The density of states near the Fermi level and work function of films that contain rhodium

The table below lists the density of states near the Fermi level and work function of 11 films that contain rhodium, all calculated with PBEsol in Quantum ESPRESSO.

```
crystal         crystal structure                     film  DOS within 0.2 eV of the Fermi level (states/eV per atom)  work function (eV)
LaRh2B2C(100)              I4/mmm                    7.7 Å                                                      0.361                 4.0
Mg5Au2Rh3(110)                  –  11 Å, Au at the surface                                                      0.441                 4.2
RhMo(11-20)               WC type                    6.9 Å                                                      1.235                 4.3
TiRh2W(110)                P4/mmm                    5.9 Å                                                      0.960                 4.5
Rh3Si2(0001)                    –  10 Å, Rh at the surface                                                      0.544                 4.6
Al3CoRhRu(010)               Amm2                   10.3 Å                                                      0.523                 4.8
Pd2RhIr(010)                 C2/m                    8.1 Å                                                      1.615                 4.9
Rh5Ru(100)                   C2/m                   17.0 Å                                                      1.194                 5.1
PdRh(10-11)                  R-3m                    9.3 Å                                                      1.766                 5.1
Co3Rh(001)                      –  14 Å, Rh at the surface                                                      1.363                 5.2
NiPtRh(0001)                    –  13 Å, Rh at the surface                                                      1.395                 5.2
```

With 1.766 states/eV per atom, PdRh(10-11) shows the highest density of states near the Fermi level of the set, whereas LaRh2B2C(100), at 0.361 states/eV per atom, shows the lowest density of states near the Fermi level. Where the density of states near the Fermi level is higher, the work function is mostly larger too.

RhMo(11-20) and Al3CoRhRu(010) run against this tendency: the density of states near the Fermi level of RhMo(11-20) is higher (1.235 states/eV per atom against 0.523 states/eV per atom), yet its work function is smaller (4.3 eV against 4.8 eV). Likewise, Pd2RhIr(010) has a higher density of states near the Fermi level than Co3Rh(001) (1.615 states/eV per atom versus 1.363 states/eV per atom), while its work function is smaller, with 4.9 eV for Pd2RhIr(010) against 5.2 eV for Co3Rh(001).